## Table of density, band gap and formation energy for crystals of space group Cm

Listed here are the density, band gap and formation energy of 10 crystals of space group Cm, each value calculated with PBEsol in VASP. Calculated with PBEsol, band gaps are usually smaller than those found in measurements.

| crystal | density (g/cm³) | band gap (eV) | formation energy (eV/atom) |
|---|---|---|---|
| Na3AgH4O4 | 3.29 | 1.02 | -1.130 |
| Al5GaSb2P4 | 3.44 | 0.58 | -0.342 |
| Sc2GaB3N6 | 3.80 | 0.56 | -0.907 |
| Al3GaSb3N | 4.75 | 0.00 | -0.101 |
| AlGa5PN5 | 5.29 | 0.00 | -0.578 |
| Ga2Sb2As3P | 5.61 | 0.00 | -0.062 |
| Zn3Sn2Te4Se | 5.87 | 0.19 | -0.223 |
| Ga4InSb2N3 | 6.16 | 0.00 | -0.095 |
| GaCuTeSe | 6.86 | 0.00 | -0.143 |
| HfW2SnN4O4 | 7.91 | 1.46 | -1.370 |

As a rule, the band gap falls as the formation energy rises in this table, though not in every case. The tendency does not hold for Zn3Sn2Te4Se and AlGa5PN5. The formation energy of Zn3Sn2Te4Se is higher (-0.223 eV/atom against -0.578 eV/atom), but its band gap (0.19 eV) is larger than that of AlGa5PN5 (0.00 eV). Averaged over the 7 crystals that contain gallium, the band gap is 0.16 eV. For the rest it is 0.89 eV.